**Computed density, minimum direct gap and mean nearest-neighbour distance of selected crystals of space group P4/nmm**

The table lists the density, minimum direct gap and mean nearest-neighbour distance of 8 crystals of space group P4/nmm, calculated with SCAN in VASP 6.6.1. The mean atomic mass in the table is determined by the composition alone and is not an output of the calculations.

```
crystal,density (g/cm³),minimum direct gap (eV),mean nearest-neighbour distance (Å),mean atomic mass (u)
RbLiSe,3.594,3.0,2.92,57.13
CsMnSb,5.058,0.9,3.11,103.20
BaClF,4.586,5.9,2.83,63.93
YClO,4.638,5.6,2.51,46.79
LaZnPO,5.809,0.9,2.41,62.82
KLiS,2.021,3.8,2.74,26.03
CaClF,3.071,6.3,2.55,31.51
PbClF,7.168,3.8,2.71,87.22
```

The highest density in the table is found for PbClF, with 7.168 g/cm³. The lowest density is that of KLiS, with 2.021 g/cm³. With some exceptions, the crystals with a higher mean atomic mass are also those with a higher density. An exception is RbLiSe: its mean atomic mass is higher than that of YClO (57.13 u against 46.79 u), yet its density is lower (3.594 g/cm³ against 4.638 g/cm³). Since density is mean atomic mass over volume per atom, RbLiSe is less dense than YClO despite its heavier atoms: they take up more room (26.39 Å³ against 16.75 Å³).